## Band gap, elastic constant C11 and elastic constant C44 for a set of crystals of four elements

The table below lists band gap, elastic constant C11 and elastic constant C44 for 6 crystals of four elements. All values were calculated at the PBEsol level with VASP 6.6.1. Whether each of these crystals can be synthesised is not shown by calculations of this kind, and some are known only on paper.

| crystal | structure | band gap (eV) | C11 (GPa) | C44 (GPa) |
|---|---|---|---|---|
| CaLi4Se2I2 | P4/mmm | 2.32 | 40.2 | 10.3 |
| Cs2CdPbF6 | Fm-3m | 3.56 | 102.5 | 13.6 |
| Cd3HgSeS3 | P3m1 | 0.30 | 81.8 | 13.7 |
| Al2BAs2P | I-4m2 | 0.64 | 170.6 | 64.2 |
| HfTiAsC | P4/mmm | 0.00 | 283.8 | 72.1 |
| WMoSiGe | P3m1 | 0.00 | 285.9 | 196.0 |

A similar elastic constant C44 does not imply a similar band gap: Cs2CdPbF6 and Cd3HgSeS3 have elastic constants C44 of 13.6 GPa and 13.7 GPa, but band gaps of 3.56 eV and 0.30 eV. A higher elastic constant C44 mostly goes with a smaller band gap in this set. Cs2CdPbF6 and CaLi4Se2I2 do not follow this tendency. Cs2CdPbF6 has the higher elastic constant C44 (13.6 GPa against 10.3 GPa), but its band gap (3.56 eV) is larger than that of CaLi4Se2I2 (2.32 eV).